**Calculated electron affinity, ionisation energy and band gap for films with (100) faces**

Using VASP with LAK, the electron affinity, ionisation energy and band gap of 10 films with (100) faces were calculated, and they are listed in the following table. The calculations used crystal structures that had been relaxed beforehand with r2SCAN.

| crystal | crystal structure | film | electron affinity (eV) | ionisation energy (eV) | band gap (eV) |
|---|---|---|---|---|---|
| KMgBi(100) | P4/nmm | 12.2 Å | 3.04 | 3.5 | 0.50 |
| ZrSe2(100) | Pca2_1 | 13.3 Å | 3.24 | 4.5 | 1.21 |
| AlGa2Sb2As(100) | Imm2 | 8.6 Å | 3.97 | 4.9 | 0.89 |
| Si3Sn(100) | C2/m | 6.6 Å, H-capped | 3.23 | 5.0 | 1.73 |
| Ge(100) | P4_32_12 | 8.9 Å, H-capped | 3.51 | 5.2 | 1.64 |
| InAlN2(100) | Pna2_1 | 8.6 Å | 4.03 | 5.4 | 1.40 |
| B3P2N(100) | Imm2 | 9.0 Å | 4.37 | 6.0 | 1.59 |
| HfSnO4(100) | Cmmm | 6.8 Å | 5.63 | 8.0 | 2.39 |
| MgBi2O6(100) | P4_2/mnm | 7.3 Å | 7.08 | 8.2 | 1.17 |
| SnO2(100) | Pbcn | 9.5 Å | 6.57 | 8.3 | 1.76 |

Crystals with a higher ionisation energy mostly have a larger electron affinity as well. Si3Sn(100) goes against this tendency: its ionisation energy is higher than that of ZrSe2(100) (5.0 eV against 4.5 eV), yet its electron affinity is smaller (3.23 eV against 3.24 eV). For the 3 crystals that contain oxygen, the mean ionisation energy comes to 8.2 eV. The remaining crystals have a mean of 4.9 eV.